Calculated formation energy, mean nearest-neighbour distance and minimum direct gap are given here for 14 crystals of space group R-3m. The method is r2SCAN, and the program is VASP 6.6.1.

| crystal | formation energy (eV/atom) | mean nearest-neighbour distance (Å) | minimum direct gap (eV) |
|---|---|---|---|
| Y4HfSi3O14 | -3.5341 | 1.91 | 5.046 |
| ZrSiO4 | -2.6459 | 1.94 | 1.931 |
| LiAlO2 | -3.0366 | 1.96 | 7.632 |
| Mg2Sc3AlO8 | -3.4884 | 1.99 | 4.781 |
| BaZnO2 | -2.1313 | 1.99 | 3.481 |
| CaAs2C | 0.1025 | 2.08 | 0.920 |
| Sc4AlN5 | -2.0172 | 2.20 | 1.717 |
| ZrPbN2 | -0.7938 | 2.37 | 1.342 |
| BaCdF4 | -3.2503 | 2.40 | 5.019 |
| ScAuSe2 | -1.1990 | 2.48 | 1.717 |
| Cs2LiInCl6 | -1.9549 | 2.76 | 3.984 |
| NaInSe2 | -1.0116 | 2.83 | 1.744 |
| KSbS2 | -0.7941 | 2.89 | 1.616 |
| SnPb4Se3S2 | -0.6207 | 3.01 | 0.431 |

At 3.01 Å, SnPb4Se3S2 has the largest mean nearest-neighbour distance in the table. At the other end stands Y4HfSi3O14, with 1.91 Å. The formation energy and the mean nearest-neighbour distance tend to rise together in this table. Compare CaAs2C with Cs2LiInCl6. The formation energy of CaAs2C is higher: 0.1025 eV/atom against -1.9549 eV/atom. The mean nearest-neighbour distance of CaAs2C is smaller: 2.08 Å against 2.76 Å. The crystals ZrPbN2 and KSbS2 have nearly the same formation energy, -0.7938 eV/atom and -0.7941 eV/atom. Their mean nearest-neighbour distance differs clearly, with 2.37 Å for ZrPbN2 and 2.89 Å for KSbS2.